## Data brief: change in volume per atom and distance to the site's neighbours of point defects in crystals that contain nitrogen

Below are 11 point defects in crystals that contain nitrogen with their change in volume per atom and distance to the site's neighbours. All values were calculated with PBEsol using Quantum ESPRESSO.

```json
[
  {"crystal": "Al3BN4", "crystal structure": "P-42m", "defect": "Be-doped, +2.4% biaxial strain in the (001) plane, cell of 32 atoms", "change in volume (%)": -1.5, "mean distance to neighbours (Å)": 1.84},
  {"crystal": "TaNbCN", "crystal structure": "Pm", "defect": "25% O", "change in volume (%)": -0.6, "mean distance to neighbours (Å)": 2.26},
  {"crystal": "Ti2AlN", "crystal structure": "P6_3/mmc", "defect": "O-doped, cell of 32 atoms", "change in volume (%)": -0.2, "mean distance to neighbours (Å)": 2.09},
  {"crystal": "ZrHfN2", "crystal structure": "P4/nmm", "defect": "C-doped, cell of 32 atoms", "change in volume (%)": 0.5, "mean distance to neighbours (Å)": 2.25},
  {"crystal": "Sc2AlIn3N6", "crystal structure": "P3m1", "defect": "11.1% Hg", "change in volume (%)": 0.8, "mean distance to neighbours (Å)": 2.41},
  {"crystal": "AlGa3P2N2", "crystal structure": "Pm", "defect": "As-doped, cell of 32 atoms", "change in volume (%)": 0.8, "mean distance to neighbours (Å)": 2.36},
  {"crystal": "ScN", "crystal structure": "I4/mmm", "defect": "Si-doped, −1% biaxial strain in the (001) plane, cell of 32 atoms", "change in volume (%)": 2.2, "mean distance to neighbours (Å)": 2.40},
  {"crystal": "GaN", "crystal structure": "zinc blende", "defect": "Sn-doped, cell of 32 atoms", "change in volume (%)": 3.0, "mean distance to neighbours (Å)": 2.09},
  {"crystal": "ZrAlMoN3", "crystal structure": "I4mm", "defect": "6.67% S", "change in volume (%)": 3.3, "mean distance to neighbours (Å)": 2.41},
  {"crystal": "AlIn2N3", "crystal structure": "P3m1", "defect": "8.33% Ge", "change in volume (%)": 5.0, "mean distance to neighbours (Å)": 2.46},
  {"crystal": "YSc2N3", "crystal structure": "Pmmm", "defect": "Se-doped, cell of 24 atoms", "change in volume (%)": 5.4, "mean distance to neighbours (Å)": 2.56}
]
```

The largest distance to the site's neighbours belongs to Se-doped YSc2N3 and the smallest distance to the site's neighbours to Be-doped Al3BN4. The distance to the site's neighbours and the change in volume per atom broadly move together: crystals with a larger distance to the site's neighbours generally have a larger change in volume per atom. TaNbCN with 25% O and Sn-doped GaN run against this: TaNbCN with 25% O has the larger distance to the site's neighbours (2.26 Å against 2.09 Å), yet its change in volume per atom is smaller, −0.6 % against 3.0 %.